Below are substitution energy, change in volume per atom and distance to the site's neighbours for 9 gallium-doped crystals. Every value is a calculated result. The calculations used PBEsol and were run in VASP.

| crystal | crystal structure | defect | substitution energy (eV) | change in volume (%) | mean distance to neighbours (Å) |
|---|---|---|---|---|---|
| RuSi | P2_13 | Ga-doped, cell of 32 atoms | 0.86 | 0.49 | 2.72 |
| YSc2N3 | Immm | Ga-doped, cell of 30 atoms | 4.37 | −0.56 | 2.31 |
| CaSiO3 | P-1 | Ga-doped, cell of 30 atoms | 5.89 | 2.52 | 1.82 |
| ZnS | P6_3mc | Ga-doped, +1.6% biaxial strain in the (0001) plane, cell of 32 atoms | 1.50 | 0.54 | 2.43 |
| Na2CdSiO4 | C222_1 | Ga-doped, cell of 32 atoms | 5.83 | 1.43 | 1.85 |
| Zr2HfSiO8 | I-4 | Ga-doped, cell of 48 atoms | 4.83 | 0.84 | 1.85 |
| Sc3Ta3Al2N2 | Amm2 | Ga-doped, cell of 30 atoms | −0.60 | −0.41 | 2.94 |
| In2CdSe4 | P-42m | Ga-doped, cell of 28 atoms | 0.58 | −0.23 | 2.45 |
| SiCO4 | C222_1 | Ga-doped, cell of 24 atoms | 0.24 | 12.17 | 1.81 |

- In this table, a larger change in volume per atom tends to go with a smaller distance to the site's neighbours. The tendency has exceptions.
- Ga-doped RuSi and Ga-doped YSc2N3 are an example of an exception. Although the change in volume per atom of Ga-doped RuSi is larger, at 0.49 % against −0.56 %, its distance to the site's neighbours is larger, at 2.72 Å against 2.31 Å.
- Of all crystals in the table, Ga-doped SiCO4 has the largest change in volume per atom, with 12.17 %. Ga-doped YSc2N3 has the smallest, with −0.56 %.
- Of the crystals in the table, 4 contain oxygen. Their mean change in volume per atom is 4.24 %. For the rest the mean is −0.03 %.

The defects considered here are neutral. Atoms removed or added are exchanged with the pure elements.